# Computed volume per atom and density of crystals of space group R-3

In this experiment 15 crystals of space group R-3 were calculated with PET-OMAD-S+D3(BJ) in UPET, and their volume per atom and density are set out below. Unlike the other quantities, the mean atomic mass requires no calculation beyond the formula.

| crystal | volume per atom (Å³) | density (g/cm³) | mean atomic mass (u) |
|---|---|---|---|
| MgSiO3 | 8.685 | 3.838 | 20 |
| Li8HfO6 | 8.385 | 4.357 | 22 |
| CaZnC2O6 | 10.462 | 3.579 | 23 |
| Si3GeO8 | 7.585 | 5.197 | 24 |
| CaTiO3 | 11.645 | 3.877 | 27 |
| SrTiO3 | 12.644 | 4.819 | 37 |
| ZnGeO3 | 9.748 | 6.337 | 37 |
| TeSeO6 | 10.604 | 5.923 | 38 |
| MgSnO3 | 11.121 | 5.704 | 38 |
| Li2NbBiO6 | 10.950 | 6.244 | 41 |
| CdTiO3 | 11.498 | 6.016 | 42 |
| GaInO3 | 11.020 | 7.008 | 47 |
| CdSnO3 | 12.762 | 7.264 | 56 |
| Sr2TaBiO6 | 14.343 | 7.654 | 66 |
| Ba2TaBiO6 | 15.252 | 8.280 | 76 |

On the whole, the volume per atom is larger where the mean atomic mass is higher. A departure from this is found for Li2NbBiO6 and CaTiO3. Although the mean atomic mass of Li2NbBiO6 is higher (41 u versus 27 u), its volume per atom is smaller (10.950 Å³ versus 11.645 Å³). The largest volume per atom belongs to Ba2TaBiO6 (15.252 Å³) and the smallest to Si3GeO8 (7.585 Å³). Averaged over the 3 crystals that contain bismuth, the volume per atom is 13.515 Å³, against 10.513 Å³ for the others.